For this report I calculated the lattice parameter a and bulk modulus of 10 crystals of the CsCl type, using PBEsol in the unnamed code, and the results are gathered in the table below. The mean atomic mass in the table is not a calculated result, as it follows directly from the chemical formula.

```
crystal  a (Å)  mean atomic mass (u)  bulk modulus (GPa)
HfOs     3.224                   184                 239
LuPd     3.390                   141                 112
AuZn     3.129                   131                 143
GdRh     3.405                   130                 116
PdIn     3.247                   111                 136
YCu      3.428                    76                  78
ScPd     3.266                    76                 124
TiRu     3.048                    74                 235
CoGa     2.840                    64                 201
TiCo     2.941                    53                 196
```

The bulk modulus ranges from 78 GPa for YCu up to 239 GPa for HfOs. Broadly speaking, the bulk modulus falls as the lattice parameter a rises, though there are some exceptions. HfOs and TiCo are a case where the tendency fails, since HfOs has the larger lattice parameter a (3.224 Å compared with 2.941 Å) but a bulk modulus that is higher (239 GPa compared with 196 GPa). Although the lattice parameter a of HfOs (3.224 Å) is very close to that of PdIn (3.247 Å), the bulk modulus is quite different: 239 GPa against 136 GPa.